This table holds calculated effective electron mass, effective hole mass and mean nearest-neighbour distance for 6 sheets that contain platinum. I ran the calculations in VASP at the rev-vdW-DF2 level.

| crystal | form | electron mass (mₑ) | hole mass (mₑ) | mean nearest-neighbour distance (Å) |
|---|---|---|---|---|
| PtO2 | 3 layers | 0.981 | 1.962 | 2.05 |
| PdPtSe2S2 | single layer | 0.829 | 0.921 | 2.30 |
| ZrPtSe2S2 | single layer | 0.407 | 0.700 | 2.48 |
| HfPtSe2S2 | single layer | 0.415 | 0.317 | 2.48 |
| PtSnSe4 | 2 layers | 0.492 | 0.408 | 2.59 |
| HfPt3Te4Se4 | single layer | 0.213 | 0.415 | 2.61 |

The effective electron mass ranges from 0.213 mₑ for HfPt3Te4Se4 to 0.981 mₑ for PtO2. I find that a larger effective electron mass usually goes with a smaller mean nearest-neighbour distance here. I note PtSnSe4 and ZrPtSe2S2 as one departure from the rule. The effective electron mass of PtSnSe4 (0.492 mₑ) is larger than that of ZrPtSe2S2 (0.407 mₑ), and still its mean nearest-neighbour distance, 2.59 Å, is larger than 2.48 Å.